We calculate the electron affinity, ionisation energy and band gap of 9 films with (11-20) faces that contain phosphorus with HSE06, using VASP, and collect the results in the table below. We use crystal structures that were previously relaxed with r2SCAN.

```json
[
  {"crystal": "ZnIn4P4S(11-20)", "crystal structure": "R3m", "film": "4.1 Å", "electron affinity (eV)": 3.4, "ionisation energy (eV)": 5.86, "band gap (eV)": 2.5},
  {"crystal": "Al2In3As3P2(11-20)", "crystal structure": "R3m", "film": "8.3 Å", "electron affinity (eV)": 3.7, "ionisation energy (eV)": 5.68, "band gap (eV)": 2.0},
  {"crystal": "GaInP2(11-20)", "crystal structure": "P3m1", "film": "6.0 Å", "electron affinity (eV)": 4.2, "ionisation energy (eV)": 5.95, "band gap (eV)": 1.8},
  {"crystal": "Al2PN(11-20)", "crystal structure": "R3m", "film": "5.2 Å", "electron affinity (eV)": 4.0, "ionisation energy (eV)": 5.73, "band gap (eV)": 1.7},
  {"crystal": "Al4SbAsP2(11-20)", "crystal structure": "R3m", "film": "8.1 Å", "electron affinity (eV)": 4.0, "ionisation energy (eV)": 5.57, "band gap (eV)": 1.6},
  {"crystal": "B3AsP2(11-20)", "crystal structure": "P3m1", "film": "9.8 Å", "electron affinity (eV)": 4.7, "ionisation energy (eV)": 5.90, "band gap (eV)": 1.2},
  {"crystal": "Al4GaAsP4(11-20)", "crystal structure": "R3m", "film": "5.8 Å", "electron affinity (eV)": 4.9, "ionisation energy (eV)": 5.97, "band gap (eV)": 1.1},
  {"crystal": "AlTlAsP(11-20)", "crystal structure": "P3m1", "film": "12.3 Å", "electron affinity (eV)": 4.0, "ionisation energy (eV)": 5.12, "band gap (eV)": 1.1},
  {"crystal": "AlP(11-20)", "crystal structure": "NiAs type", "film": "7.2 Å", "electron affinity (eV)": 5.9, "ionisation energy (eV)": 6.25, "band gap (eV)": 0.3}
]
```

A larger electron affinity largely goes together with a higher ionisation energy, though not for every pair of crystals. The tendency does not hold for Al4SbAsP2(11-20) and ZnIn4P4S(11-20). With an electron affinity of 4.0 eV, Al4SbAsP2(11-20) exceeds ZnIn4P4S(11-20) (3.4 eV) in this respect, but its ionisation energy of 5.57 eV is lower than that of ZnIn4P4S(11-20), which is 5.86 eV.

Separating the 5 crystals that contain arsenic from the rest gives mean values of ionisation energy of 5.65 eV and 5.95 eV, respectively. Of all crystals listed, AlP(11-20) shows the highest ionisation energy, at 6.25 eV, while AlTlAsP(11-20) shows the lowest, at 5.12 eV.